# Comparing maximum zone-centre phonon frequency without LO shift, minimum optical phonon frequency and mean nearest-neighbour distance across crystals of three elements

The table below lists the maximum zone-centre phonon frequency without LO shift, minimum optical phonon frequency and mean nearest-neighbour distance of 17 crystals of three elements, and every value in it was calculated with MACE-MPA-0 in MACE.

| crystal | max. phonon at Γ, no LO shift (cm⁻¹) | min. optical phonon at Γ (cm⁻¹) | mean nearest-neighbour distance (Å) |
|---|---|---|---|
| CaLiMg2 (P4/mmm) | 300.27 | 138 | 3.13 |
| Ge4SnPb3 (Pmm2) | 168.84 | 28 | 2.71 |
| TiIr2Mo5 (P-4m2) | 225.91 | 32 | 2.54 |
| Mn2SiB (Pmn2_1) | 567.19 | 147 | 2.09 |
| HfSi3C4 (P-4m2) | 745.64 | 91 | 1.94 |
| Fe2PdPt (C2/m) | 217.36 | 100 | 2.68 |
| Ti3Al2Cu (P2/m) | 316.21 | 108 | 2.73 |
| Li7AgO4 (P-43m) | 580.28 | −50 | 2.06 |
| In2CuSn3 (P6_3/mmc) | 137.54 | 23 | 2.87 |
| Na4PtO4 (I4/m) | 589.13 | 115 | 2.12 |
| Cd3SiO (Imma) | 291.79 | −46 | 2.43 |
| Mg3SiSe (P3m1) | 330.70 | 58 | 2.65 |
| In4AsN3 (P-43m) | 452.94 | 81 | 2.27 |
| LiAuS (Fddd) | 352.50 | 23 | 2.41 |
| YInO3 (P3m1) | 477.96 | 107 | 2.24 |
| Ga2Co3Ag3 (Pmmm) | 218.55 | 60 | 2.60 |
| Ga3Sb2As (I-4m2) | 222.62 | 56 | 2.60 |

Reading down the column, we find that the maximum zone-centre phonon frequency without LO shift is highest for HfSi3C4, at 745.64 cm⁻¹, and lowest for In2CuSn3, at 137.54 cm⁻¹. The mean nearest-neighbour distance and the maximum zone-centre phonon frequency without LO shift generally move in opposite directions here: where the mean nearest-neighbour distance is larger, the maximum zone-centre phonon frequency without LO shift is usually lower.

An exception can be found in Ti3Al2Cu and Ga2Co3Ag3. With 2.73 Å, Ti3Al2Cu has a larger mean nearest-neighbour distance than Ga2Co3Ag3 with 2.60 Å, yet its maximum zone-centre phonon frequency without LO shift (316.21 cm⁻¹) is higher than the maximum zone-centre phonon frequency without LO shift of Ga2Co3Ag3 (218.55 cm⁻¹). Likewise, CaLiMg2 and Fe2PdPt do not follow the pattern. With 3.13 Å, CaLiMg2 has the larger mean nearest-neighbour distance, compared with 2.68 Å for Fe2PdPt, and yet the maximum zone-centre phonon frequency without LO shift of CaLiMg2, which is 300.27 cm⁻¹, is higher than that of Fe2PdPt, which is 217.36 cm⁻¹. Averaged over the 4 crystals that contain oxygen, the maximum zone-centre phonon frequency without LO shift is 484.79 cm⁻¹. For all the other crystals, the average is 327.41 cm⁻¹.

Before moving on, check the sign of every phonon frequency in the table. A negative entry is the usual way of writing an imaginary frequency, and such a frequency means the structure is not stable in this form.